This table brings together the elastic constant C11, volume per atom and elastic constant C12 of 12 crystals of space group P6_3/m. The numbers come from calculations with PET-MAD-S 1.6 in UPET.

<table>
<tr><th>crystal</th><th>C11 (GPa)</th><th>volume per atom (Å³)</th><th>C12 (GPa)</th></tr>
<tr><td>Sn3As4</td><td>51.8</td><td>33.0</td><td>29</td></tr>
<tr><td>BaMo3Te3</td><td>59.7</td><td>26.6</td><td>28</td></tr>
<tr><td>Nb3Te4</td><td>71.0</td><td>26.5</td><td>36</td></tr>
<tr><td>Sn3P4</td><td>73.1</td><td>29.7</td><td>38</td></tr>
<tr><td>Nb3Se4</td><td>112.0</td><td>22.1</td><td>35</td></tr>
<tr><td>Si3As3N</td><td>126.5</td><td>20.5</td><td>52</td></tr>
<tr><td>Sc3Ru2</td><td>126.9</td><td>19.8</td><td>83</td></tr>
<tr><td>Nb3S4</td><td>135.9</td><td>19.6</td><td>40</td></tr>
<tr><td>Hf3Ru2</td><td>176.1</td><td>19.5</td><td>129</td></tr>
<tr><td>Ti4Al3</td><td>177.7</td><td>16.4</td><td>62</td></tr>
<tr><td>Ge3N4</td><td>294.0</td><td>12.3</td><td>160</td></tr>
<tr><td>Si3N4</td><td>402.4</td><td>10.4</td><td>183</td></tr>
</table>

- There is a general tendency for a larger volume per atom to come with a lower elastic constant C11, with some exceptions.
- Not every crystal fits, though. Sn3P4 has a volume per atom of 29.7 Å³ against 26.6 Å³ for BaMo3Te3, but its elastic constant C11, at 73.1 GPa, is higher than the 59.7 GPa of BaMo3Te3.
- The mean volume per atom is 14.4 Å³ among the 3 crystals that contain nitrogen and 23.7 Å³ among the rest.
- At the top of the range, the volume per atom of Sn3As4 is largest, at 33.0 Å³. At the bottom sits Si3N4, with 10.4 Å³.